### Mean nearest-neighbour distance and Young's modulus, computed for crystals that contain oxygen

This table lists mean nearest-neighbour distance and Young's modulus for 16 crystals that contain oxygen, all calculated with SevenNet-l3i5 in SevenNet.

```
crystal             structure  mean nearest-neighbour distance (Å)  Young's modulus (GPa)
GaInP2N4O2                 P1                               1.6826                  132.1
ZrTiSi2N4O2                P1                               1.7322                  104.7
Al2CuAgO4               P-6m2                               1.9314                  150.1
Sc2TaNbO8                  C2                               1.9521                  136.8
Al4CdCuO8               F-43m                               1.9544                  152.4
NbV3O8                   Cmmm                               1.9563                  176.8
Rb3As5O9                 P31m                               1.9769                   15.5
AlGaO3       cubic perovskite                               1.9839                  126.3
Sc2AlBiO6                  R3                               2.0233                  178.2
LaScAu2O4                C2/m                               2.0964                   70.3
Y4Zr3HfO14               R-3m                               2.1466                  220.3
Sr3Cu2PbO6                P-1                               2.1538                  114.8
Sr2CdReO6               Fm-3m                               2.1599                   50.0
Sr3HfSnO7                I4mm                               2.1914                  187.0
K4IrRuO6                   C2                               2.2340                   93.3
Zn3CdS3O                 Amm2                               2.2447                   45.8
```

As far as this table goes, Young's modulus and mean nearest-neighbour distance look unrelated. Of all the crystals listed, Zn3CdS3O comes out with the largest mean nearest-neighbour distance, 2.2447 Å, while GaInP2N4O2 has the smallest, 1.6826 Å.